## Calculated maximum atomic spin moment and density of states near the Fermi level of films that contain titanium

For 6 films that contain titanium, the table gives the maximum atomic spin moment and density of states near the Fermi level as we calculate them with LDA (VWN), using FLEUR. We relax the crystal structures with PBEsol before these calculations.

| crystal | crystal structure | film | max. spin moment of an atom (μB) | DOS within 0.2 eV of the Fermi level (states/eV per atom) |
|---|---|---|---|---|
| Ti3Ag2Au4(001) | – | 13 Å, Ag at the surface | 0.000 | 1.29 |
| Ti3Au4Hg2(001) | – | 13 Å, Hg at the surface | 0.307 | 0.91 |
| Ti3Au4Pd2(001) | – | 13 Å, Pd at the surface | 0.000 | 1.00 |
| TiAg3(111) | Cu3Au type | 9.4 Å | 1.282 | 1.30 |
| TiAu2(001) | – | 13 Å, Au at the surface | 0.001 | 1.11 |
| TiN(11-20) | – | 7 Å, Ti at the surface | 0.128 | 0.68 |

For these crystals, the maximum atomic spin moment tells us little about the density of states near the Fermi level: the two show no clear relation.